**Computed formation energy and mean nearest-neighbour distance for crystals that contain titanium**

This memo reports the formation energy and mean nearest-neighbour distance of 15 crystals that contain titanium. All values were calculated with PBE using VASP 6.6.1.

| crystal | structure | formation energy (eV/atom) | mean nearest-neighbour distance (Å) |
|---|---|---|---|
| TiCoCu2 | Pmmm | -0.0217 | 2.403 |
| TiMo3 | Fm-3m | -0.1165 | 2.734 |
| TiV2WGe8 | C222 | -0.1214 | 2.593 |
| TiCu2Au | F-43m | -0.1611 | 2.671 |
| TiAlCu2 | P4/mmm | -0.1792 | 2.663 |
| Ti5Ta3Si8 | Pmm2 | -0.4140 | 2.604 |
| Ti2Ta2CN | Cmmm | -0.8362 | 2.102 |
| TiS | rock salt | -1.2043 | 2.484 |
| HfTiN | Pmn2_1 | -1.2543 | 2.145 |
| TiSnPb2O6 | Amm2 | -1.8486 | 2.051 |
| Hf2TiSnPb4O12 | Imm2 | -2.2192 | 2.096 |
| TiWO5 | Cc | -2.4696 | 1.821 |
| La2TiPbO6 | I4/m | -2.6841 | 2.103 |
| ZrHfTiNbO8 | P2 | -3.1288 | 2.013 |
| La4Ti3O12 | R-3 | -3.3629 | 2.031 |

The mean nearest-neighbour distance ranges from 1.821 Å for TiWO5 to 2.734 Å for TiMo3. The data indicate that mean nearest-neighbour distance and formation energy tend to increase together. A larger mean nearest-neighbour distance is mostly accompanied by a higher formation energy. The tendency is not followed by TiAlCu2 and TiCoCu2. Here TiAlCu2 has the larger mean nearest-neighbour distance, 2.663 Å compared with 2.403 Å, while its formation energy of -0.1792 eV/atom is lower than the value of -0.0217 eV/atom for TiCoCu2. Another case of this kind is found in La2TiPbO6 and TiSnPb2O6. The mean nearest-neighbour distance of La2TiPbO6, 2.103 Å, is larger than that of TiSnPb2O6, 2.051 Å. Nevertheless, the formation energy of La2TiPbO6 (-2.6841 eV/atom) is lower than that of TiSnPb2O6 (-1.8486 eV/atom). Ti2Ta2CN and La2TiPbO6 have almost equal mean nearest-neighbour distances, 2.102 Å and 2.103 Å. Their formation energies, however, are clearly different: -0.8362 eV/atom and -2.6841 eV/atom.